**Crystals that contain cobalt: maximum atomic spin moment and volume per atom**

The table lists the maximum atomic spin moment and volume per atom of 12 crystals that contain cobalt, calculated with rev-vdW-DF2 in VASP.

| crystal | structure | max. spin moment of an atom (μB) | volume per atom (Å³) |
|---|---|---|---|
| CoRh | WC type | 1.851 | 12.5 |
| Fe3CoTe4 | P-4m2 | 1.981 | 21.3 |
| CoNiN2Cl2 | Amm2 | 0.609 | 13.9 |
| CoNiBr4 | C2/m | 2.370 | 23.3 |
| BeFeCo2 | Heusler | 2.393 | 9.9 |
| CoAuSn4 | C2/m | 0.557 | 22.2 |
| CdCoCl4 | C2/m | 2.495 | 22.5 |
| AlCoAs2O6 | Pmm2 | 2.760 | 11.6 |
| CdCoO2 | P4/mmm | 1.503 | 11.4 |
| CoC2S2N2 | C2/m | 0.773 | 14.7 |
| CoBi2Se4 | R-3m | 0.869 | 24.2 |
| Co2OF2 | C2/m | 2.591 | 14.2 |

The maximum atomic spin moment ranges from 0.557 μB for CoAuSn4 to 2.760 μB for AlCoAs2O6. The maximum atomic spin moment and the volume per atom show no clear relation in this table. Crystals that contain oxygen, 3 in number, average a maximum atomic spin moment of 2.285 μB. The rest average 1.544 μB.